Calculated elastic constant C13, mean nearest-neighbour distance, elastic constant C12 and elastic constant C44 for crystals of three elements

Tblite 0.8.0 calculations with GFN1-xTB gave the elastic constant C13, mean nearest-neighbour distance, elastic constant C12 and elastic constant C44 of the 8 crystals of three elements set out in the table.

```
crystal,structure,C13 (GPa),mean nearest-neighbour distance (Å),C12 (GPa),C44 (GPa)
LiZnC12,P6/mmm,3.72,1.638,193,3
LiCdC12,P6/mmm,2.44,1.651,189,2
Si4SnC5,I-4,139.43,1.930,113,157
HfSi5N8,R-3m,130.18,1.859,95,143
In8AsP7,R3,51.21,2.557,44,25
Ti5C2N3,R-3m,165.37,2.076,169,110
In4P3N,R3m,43.91,2.455,49,20
AlGa5As6,P3m1,27.59,2.477,28,26
```

Where the mean nearest-neighbour distance is larger, the elastic constant C12 is mostly lower, though not in every case. Compare Ti5C2N3 and HfSi5N8. Although Ti5C2N3 has the larger mean nearest-neighbour distance (2.076 Å, with 1.859 Å for HfSi5N8), its elastic constant C12 is higher, at 169 GPa against 95 GPa. For mean nearest-neighbour distance, the extremes are In8AsP7 at 2.557 Å and LiZnC12 at 1.638 Å, the former being the largest and the latter the smallest in the set.